Below are the defect formation energy, maximum shift of a host atom, gap between filled and empty levels and outward shift of the neighbours for 6 point defects in crystals that contain carbon. I obtained every value from LDA calculations run in the unnamed plane-wave code.

```
crystal  crystal structure                                               defect  defect formation energy (eV)  max. shift of a host atom (Å)  gap between filled and empty levels (eV)  mean outward shift of neighbours (Å)
CaCN2                 R-3m                          C vacancy, cell of 51 atoms                         3.276                            0.6                                     0.890                                 -0.59
Si7SnC8              F-43m  C vacancy (next to 3 Si and 1 Sn), cell of 31 atoms                         2.169                            0.5                                     0.000                                 -0.03
Al4C3                 R-3m           Al vacancy (site 2 of 2), cell of 27 atoms                         4.725                            0.3                                     0.000                                  0.16
Si3SnC4              P-43m                   Si-on-C antisite, cell of 64 atoms                         2.928                            0.3                                     1.014                                  0.25
SiSn3C4              P-43m                  Sn-on-Si antisite, cell of 32 atoms                         1.823                            0.2                                     1.583                                  0.23
K2PdC2               P-3m1                         Pd vacancy, cell of 29 atoms                         1.709                            0.1                                     1.480                                  0.01
```

I see a general tendency for a higher defect formation energy to go with a smaller gap between filled and empty levels. I note an exception in the C vacancy in CaCN2 compared with the C vacancy in Si7SnC8: its defect formation energy is higher (3.276 eV versus 2.169 eV), while its gap between filled and empty levels is larger (0.890 eV versus 0.000 eV). For the defects, which are neutral, I give energies for atoms exchanged with the pure elements.